Band gap, effective electron mass and effective hole mass of crystals of space group R-3m that contain nitrogen

This table covers 11 crystals of space group R-3m that contain nitrogen. For each, it gives the band gap, effective electron mass and effective hole mass, calculated with PBEsol in VASP 6.6.1.

\begin{tabular}{lrrr}
\hline
crystal & band gap (eV) & electron mass (mₑ) & hole mass (mₑ) \\
\hline
NaN3 & 4.00 & 1.48 & 2.232 \\
LiN3 & 3.59 & 1.62 & 2.039 \\
HfSi5N8 & 1.77 & 0.45 & 0.614 \\
Y2Ga3N5 & 1.23 & 0.34 & 0.646 \\
TaAgN2 & 0.95 & 0.63 & 0.615 \\
ZrGe5N8 & 0.83 & 0.18 & 0.398 \\
Y2ScInN4 & 0.75 & 0.39 & 0.545 \\
YSc2InN4 & 0.64 & 0.38 & 0.405 \\
Zr5HfN8 & 0.53 & 0.24 & 0.619 \\
Y4GaN5 & 0.46 & 0.25 & 0.497 \\
Sc5Al3N8 & 0.33 & 0.31 & 0.445 \\
\hline
\end{tabular}

LiN3 has the largest effective electron mass, 1.62 mₑ. ZrGe5N8 has the smallest effective electron mass, 0.18 mₑ. In most cases, a larger band gap goes with a larger effective electron mass. ZrGe5N8 and Sc5Al3N8 go against this trend. The band gap of ZrGe5N8 is larger (0.83 eV against 0.33 eV). Yet its effective electron mass is smaller: 0.18 mₑ against 0.31 mₑ.